Crystals that contain gallium: formation energy and mean nearest-neighbour distance

Listed below are 10 crystals that contain gallium with their formation energy and mean nearest-neighbour distance, each worked out in VASP with PBE.

| crystal | structure | formation energy (eV/atom) | mean nearest-neighbour distance (Å) |
|---|---|---|---|
| GaIn4Sb3P2 | R3m | -0.1337 | 2.6543 |
| Ga4InAs4P | Cm | -0.3221 | 2.4702 |
| Ga2Pd3Pt3 | Fmmm | -0.4389 | 2.7733 |
| Zr4Al3Ga | Pmmm | -0.4633 | 2.9814 |
| Al4GaIn2P7 | Imm2 | -0.4726 | 2.4069 |
| AlGaPN | I2_12_12_1 | -0.5797 | 2.0634 |
| Al2GaInN4 | I-4 | -0.7569 | 1.9487 |
| Sc2GaN3 | I4/mmm | -1.2251 | 2.1749 |
| Ca2VGaO6 | P2_1/c | -2.5095 | 1.9783 |
| LaGaO3 | cubic perovskite | -2.6173 | 2.1204 |

On the whole, crystals with a higher formation energy also have a larger mean nearest-neighbour distance, though not every pair follows this. Al2GaInN4 goes against this: its formation energy is higher than that of LaGaO3 (-0.7569 eV/atom against -2.6173 eV/atom), yet its mean nearest-neighbour distance is smaller (1.9487 Å against 2.1204 Å).

The mean formation energy is -0.3770 eV/atom among the 4 crystals that contain phosphorus, compared with -1.3352 eV/atom among the rest. No crystal here goes above the formation energy of GaIn4Sb3P2, which is -0.1337 eV/atom, or below that of LaGaO3, which is -2.6173 eV/atom.